**Calculated density of states near the Fermi level and mean nearest-neighbour distance for crystals of space group P-6m2 that contain oxygen**

The table below lists the density of states near the Fermi level and mean nearest-neighbour distance of 8 crystals of space group P-6m2 that contain oxygen, all calculated with LDA in CP2K.

```
crystal    DOS within 0.2 eV of the Fermi level (states/eV per atom)  mean nearest-neighbour distance (Å)
GaCuO2                                                          0.38                               2.0175
Zr2GeO3                                                         0.49                               2.2589
Zr2PbO3                                                         0.50                               2.3040
ZnAl2GeO6                                                       0.08                               1.8355
In2CdSnO6                                                       0.10                               2.0597
Al2CdSnO6                                                       0.10                               1.9761
ZnGa2GeO6                                                       0.07                               1.8652
Ga2CdSnO6                                                       0.10                               1.9997
```

Of the crystals in the table, Zr2PbO3 has the largest mean nearest-neighbour distance (2.3040 Å) and ZnAl2GeO6 the smallest mean nearest-neighbour distance (1.8355 Å). On the whole, the density of states near the Fermi level goes up with the mean nearest-neighbour distance: where the mean nearest-neighbour distance is larger, the density of states near the Fermi level is mostly higher too. Compare In2CdSnO6 with GaCuO2: the mean nearest-neighbour distance is 2.0597 Å for In2CdSnO6 and 2.0175 Å for GaCuO2, so In2CdSnO6 has the larger mean nearest-neighbour distance. Even so, its density of states near the Fermi level of 0.10 states/eV per atom is lower than the 0.38 states/eV per atom of GaCuO2. GaCuO2 and Ga2CdSnO6 have nearly the same mean nearest-neighbour distance (2.0175 Å and 1.9997 Å), but their density of states near the Fermi level differs clearly: 0.38 states/eV per atom against 0.10 states/eV per atom.